Electron affinity and ionisation energy for films with (10-11) faces

Covered here: 12 films with (10-11) faces, each with its electron affinity and ionisation energy as calculated by PBEsol in Quantum ESPRESSO.

| crystal | crystal structure | film | electron affinity (eV) | ionisation energy (eV) |
|---|---|---|---|---|
| AlGaO3(10-11) | R-3 | 16.1 Å | 4.3 | 7.079 |
| Ga2O3(10-11) | R-3c | 4.1 Å | 4.7 | 7.061 |
| SrSb2O6(10-11) | P-31m | 3.5 Å | 4.5 | 6.494 |
| TeS2(10-11) | – | 10 Å, S at the surface | 5.1 | 5.402 |
| SiGe3(10-11) | R-3m | 6.8 Å, H-capped | 3.5 | 4.729 |
| GeSb2Te2Se2(10-11) | R-3m | 10.6 Å | 4.5 | 4.527 |
| Si(10-11) | R-3 | 15.0 Å, H-capped | 4.0 | 4.133 |
| C(10-11) | R-3 | 7.1 Å, H-capped | 1.1 | 4.120 |
| Ta2VN3(10-11) | P-62m | 4.8 Å | 4.0 | 4.052 |
| BaCd2Sb2(10-11) | P-3m1 | 3.7 Å | 3.3 | 3.977 |
| SrCd2As2(10-11) | P-3m1 | 3.4 Å | 3.2 | 3.970 |
| Li2SnN2(10-11) | P-3m1 | 7.5 Å | 2.1 | 2.990 |

TeS2(10-11) has the largest electron affinity in the table, at 5.1 eV, and C(10-11) the smallest, at 1.1 eV. In general, a larger electron affinity goes with a higher ionisation energy in this table. Consider TeS2(10-11) and AlGaO3(10-11). Although the electron affinity of TeS2(10-11) is larger (5.1 eV against 4.3 eV), its ionisation energy is lower: 5.402 eV against 7.079 eV. The 3 crystals that contain oxygen have a mean electron affinity of 4.5 eV, the others one of 3.4 eV.